Calculated values of maximum zone-centre phonon frequency without LO shift, transverse speed of sound and elastic constant C13, crystals of two elements

The following 14 crystals of two elements were calculated with EAM in LAMMPS 22 Jul 2025. The table gives their maximum zone-centre phonon frequency without LO shift, transverse speed of sound and elastic constant C13.

```json
[
  {"crystal": "AlNi", "structure": "R-3m", "max. phonon at Γ, no LO shift (cm⁻¹)": 372.47, "transverse speed of sound (km/s)": 3.238, "C13 (GPa)": 87.97},
  {"crystal": "Co3Cu", "structure": "P-6m2", "max. phonon at Γ, no LO shift (cm⁻¹)": 310.21, "transverse speed of sound (km/s)": 2.692, "C13 (GPa)": 96.52},
  {"crystal": "Co5Cu3", "structure": "R-3m", "max. phonon at Γ, no LO shift (cm⁻¹)": 306.54, "transverse speed of sound (km/s)": 2.649, "C13 (GPa)": 91.22},
  {"crystal": "Ni4Pt", "structure": "R-3m", "max. phonon at Γ, no LO shift (cm⁻¹)": 302.56, "transverse speed of sound (km/s)": 2.341, "C13 (GPa)": 115.24},
  {"crystal": "Co3Pd", "structure": "R-3m", "max. phonon at Γ, no LO shift (cm⁻¹)": 294.72, "transverse speed of sound (km/s)": 2.492, "C13 (GPa)": 117.77},
  {"crystal": "TiCu", "structure": "P3m1", "max. phonon at Γ, no LO shift (cm⁻¹)": 282.03, "transverse speed of sound (km/s)": 2.317, "C13 (GPa)": 64.95},
  {"crystal": "CoNi2", "structure": "CdI2 type", "max. phonon at Γ, no LO shift (cm⁻¹)": 277.70, "transverse speed of sound (km/s)": 2.963, "C13 (GPa)": 101.91},
  {"crystal": "CoNi2", "structure": "P-3m1", "max. phonon at Γ, no LO shift (cm⁻¹)": 277.70, "transverse speed of sound (km/s)": 2.954, "C13 (GPa)": 101.70},
  {"crystal": "Al5Ag3", "structure": "P4/mmm", "max. phonon at Γ, no LO shift (cm⁻¹)": 268.42, "transverse speed of sound (km/s)": 2.244, "C13 (GPa)": 86.95},
  {"crystal": "TaW3", "structure": "P4_2/mmc", "max. phonon at Γ, no LO shift (cm⁻¹)": 262.61, "transverse speed of sound (km/s)": 2.492, "C13 (GPa)": 137.64},
  {"crystal": "CuAg", "structure": "P3m1", "max. phonon at Γ, no LO shift (cm⁻¹)": 242.87, "transverse speed of sound (km/s)": 2.174, "C13 (GPa)": 89.71},
  {"crystal": "ZrAg5", "structure": "P4/mmm", "max. phonon at Γ, no LO shift (cm⁻¹)": 191.39, "transverse speed of sound (km/s)": 1.636, "C13 (GPa)": 96.65},
  {"crystal": "PdPt3", "structure": "R-3m", "max. phonon at Γ, no LO shift (cm⁻¹)": 184.03, "transverse speed of sound (km/s)": 1.815, "C13 (GPa)": 218.47},
  {"crystal": "ZrTa", "structure": "R-3m", "max. phonon at Γ, no LO shift (cm⁻¹)": 164.91, "transverse speed of sound (km/s)": 1.508, "C13 (GPa)": 73.53}
]
```

Sorting by transverse speed of sound does not produce any recognizable order in the elastic constant C13. Of the crystals in the table, PdPt3 has the highest elastic constant C13, at 218.47 GPa, and TiCu has the lowest elastic constant C13, at 64.95 GPa.